# Table of distance to the site's neighbours and maximum gap near the Fermi level for point defects in crystals that contain silicon

Listed below are 14 point defects in crystals that contain silicon. For each, the distance to the site's neighbours and maximum gap near the Fermi level were obtained by calculation with r2SCAN in the unnamed code.

\begin{tabular}{lrrrr}
\hline
crystal & crystal structure & defect & mean distance to neighbours (Å) & max. gap near the Fermi level (eV) \\
\hline
Si3Ge & R3m & 8.33\% Ga, +1\% biaxial strain in the (0001) plane & 2.393 & 0.410 \\
Si5Ge7 & C2 & As-doped, cell of 36 atoms & 2.484 & 0.751 \\
Ca3SiO & Imma & 25\% S & 2.642 & 0.814 \\
Mg2Si2AsP3 & C2 & Te-doped, cell of 32 atoms & 2.722 & 1.465 \\
Cu2SiS3 & Cc & In-doped, cell of 36 atoms & 2.457 & 1.478 \\
ZnSiP2 & I-42d & 25\% Sn & 2.478 & 1.567 \\
SiC & zinc blende & Te-doped, cell of 32 atoms & 2.088 & 1.592 \\
Si2N2O & Cmc2\_1 & Mo-doped, cell of 60 atoms & 1.940 & 1.907 \\
Zn4SiSnO8 & F-43m & H-doped, cell of 56 atoms & 1.496 & 2.043 \\
MgSiN2 & Pna2\_1 & Ge-doped, cell of 32 atoms & 2.218 & 2.054 \\
SiGeO4 & C2 & Sb-doped, cell of 36 atoms & 1.967 & 2.078 \\
Si3N4 & P31c & Pd-doped, cell of 28 atoms & 1.989 & 2.686 \\
SiGe2SnO8 & Cmm2 & 12.5\% Ga & 1.970 & 2.753 \\
Y2Si2O7 & P2\_1/m & B-doped, cell of 44 atoms & 1.475 & 4.857 \\
\hline
\end{tabular}

With respect to the distance to the site's neighbours, the extremes are Te-doped Mg2Si2AsP3 at 2.722 Å and B-doped Y2Si2O7 at 1.475 Å. Crystals with a larger maximum gap near the Fermi level tend to have a smaller distance to the site's neighbours. Of Te-doped Mg2Si2AsP3 and Si3Ge with 8.33% Ga, it is Te-doped Mg2Si2AsP3 that has the larger maximum gap near the Fermi level (1.465 eV, against 0.410 eV for Si3Ge with 8.33% Ga). Its distance to the site's neighbours, however, is larger: 2.722 Å against 2.393 Å. With almost equal maximum gap near the Fermi level, at 2.043 eV for H-doped Zn4SiSnO8 and 2.054 eV for Ge-doped MgSiN2, the two crystals differ distinctly in distance to the site's neighbours, at 1.496 Å and 2.218 Å respectively. Of the crystals listed, 6 contain oxygen. Their mean distance to the site's neighbours is 1.915 Å, while that of the others is 2.354 Å.